Calculated volume per atom, estimated Vickers hardness and transverse speed of sound of crystals of space group Pm that contain arsenic

Listed below are 7 crystals of space group Pm that contain arsenic together with their volume per atom, estimated Vickers hardness and transverse speed of sound. These values were obtained from calculations with PBE performed in VASP 6.6.1.

| crystal | volume per atom (Å³) | estimated Vickers hardness (GPa) | transverse speed of sound (km/s) |
|---|---|---|---|
| In4Sb2AsP | 32.160 | 3.2 | 2.0 |
| Al2In2Sb2AsP | 29.047 | 4.0 | 2.4 |
| Al2GaInSb2As2 | 28.240 | 4.2 | 2.4 |
| Al2GaSb2As | 27.877 | 4.8 | 2.7 |
| Al2Ga2Sb2AsP | 26.067 | 5.0 | 2.8 |
| Al4As3P | 23.665 | 5.6 | 3.4 |
| Ga2In2AsN3 | 16.500 | 7.5 | 2.8 |

The largest volume per atom in the table was found for In4Sb2AsP (32.160 Å³), the smallest for Ga2In2AsN3 (16.500 Å³). In this table, the volume per atom and the estimated Vickers hardness placed the crystals in precisely opposite orders.